# Data for films that contain nitrogen: work function and surface energy

This table holds calculated work function and surface energy for 11 films that contain nitrogen. I ran the calculations in Quantum ESPRESSO at the PBEsol level.

<table>
<tr><th>crystal</th><th>crystal structure</th><th>film</th><th>work function (eV)</th><th>surface energy (J/m²)</th></tr>
<tr><td>ScN(001)</td><td>rock salt</td><td>11.2 Å</td><td>3.585</td><td>1.35</td></tr>
<tr><td>Ta4N5(001)</td><td>I4/m</td><td>4.3 Å</td><td>3.104</td><td>1.58</td></tr>
<tr><td>ZrN(001)</td><td>rock salt</td><td>20.4 Å</td><td>2.315</td><td>1.58</td></tr>
<tr><td>NbVN2(11-20)</td><td>P3m1</td><td>7.7 Å</td><td>3.890</td><td>1.67</td></tr>
<tr><td>ZrHfN2(110)</td><td>P4/mmm</td><td>4.5 Å</td><td>2.881</td><td>1.70</td></tr>
<tr><td>TaWN2(100)</td><td>Pmn2_1</td><td>4.6 Å</td><td>3.619</td><td>1.71</td></tr>
<tr><td>MgSiN2(10-10)</td><td>R-3m</td><td>4.1 Å</td><td>3.519</td><td>2.79</td></tr>
<tr><td>TiWN(11-20)</td><td>P3m1</td><td>7.5 Å</td><td>3.674</td><td>3.03</td></tr>
<tr><td>ZrHf2CN2(10-10)</td><td>P-3m1</td><td>5.6 Å</td><td>3.839</td><td>3.09</td></tr>
<tr><td>WMoN(11-20)</td><td>R3m</td><td>7.2 Å</td><td>4.296</td><td>3.20</td></tr>
<tr><td>Hf3C2N(001)</td><td>Immm</td><td>9.7 Å</td><td>3.896</td><td>4.30</td></tr>
</table>

Crystals with a larger work function mostly have a higher surface energy as well. One deviation concerns ScN(001) and ZrHfN2(110): with 3.585 eV against 2.881 eV, ScN(001) has the larger work function, yet its surface energy, 1.35 J/m², is lower than the 1.70 J/m² of ZrHfN2(110). Averaged over the 3 crystals that contain zirconium, the work function is 3.012 eV. For the rest it is 3.698 eV. I would point to ZrHf2CN2(10-10) and Hf3C2N(001), whose work function is 3.839 eV and 3.896 eV, nearly the same, while the surface energy is 3.09 J/m² for ZrHf2CN2(10-10) and 4.30 J/m² for Hf3C2N(001). The work function ranges from 2.315 eV for ZrN(001) to 4.296 eV for WMoN(11-20).